Calculations with PBEsol+D3 in SIESTA gave the maximum gap near the Fermi level and maximum atomic spin moment of 16 point defects in crystals that contain oxygen, which are listed here. All structures were relaxed with PBEsol before these calculations.

| crystal | crystal structure | defect | max. gap near the Fermi level (eV) | max. spin moment of an atom (μB) |
|---|---|---|---|---|
| BeSO4 | I-4 | F interstitial, cell of 31 atoms | 6.6 | 0.210 |
| KClO3 | P2_1/m | K vacancy, cell of 39 atoms | 5.3 | 0.065 |
| Al3GaO6 | R3 | Ga vacancy, cell of 39 atoms | 4.5 | 0.435 |
| Ba2SiO4 | Pnma | La-doped, cell of 28 atoms | 4.3 | 0.544 |
| AlGaO3 | R32 | Al vacancy, cell of 39 atoms | 3.7 | 0.365 |
| Mg6ZnO7 | C2/m | Mg vacancy (site 3 of 3), cell of 41 atoms | 3.7 | 0.268 |
| Al2O3 | C2/m | Ge-doped, cell of 60 atoms | 2.9 | 0.342 |
| Na2AlGaO4 | Pc | Ga vacancy, cell of 31 atoms | 2.9 | 0.687 |
| Mg2GeSnO6 | R3 | In-doped, cell of 40 atoms | 2.8 | 0.099 |
| LiBO2 | I-42d | H interstitial, cell of 33 atoms | 2.5 | 0.436 |
| SrLaGaO4 | I4mm | Pb-doped, cell of 35 atoms | 1.7 | 0.231 |
| MgZn3O4 | I-42m | Zn vacancy (site 2 of 2), cell of 31 atoms | 1.4 | 0.409 |
| GaIn3O6 | R3 | In vacancy (site 1 of 3), cell of 39 atoms | 1.2 | 0.440 |
| MgZn4O5 | Cm | N-doped, cell of 30 atoms | 0.9 | 0.403 |
| Bi2SeO2 | I4/mmm | N-doped, cell of 25 atoms | 0.6 | 0.198 |
| In2CdO4 | spinel | N-doped, cell of 28 atoms | 0.3 | 0.592 |

The Ga vacancy in Na2AlGaO4 shows the largest maximum atomic spin moment, 0.687 μB, while the K vacancy in KClO3 shows the smallest maximum atomic spin moment, 0.065 μB. Sorting by the maximum gap near the Fermi level does not bring the maximum atomic spin moment into any recognizable order.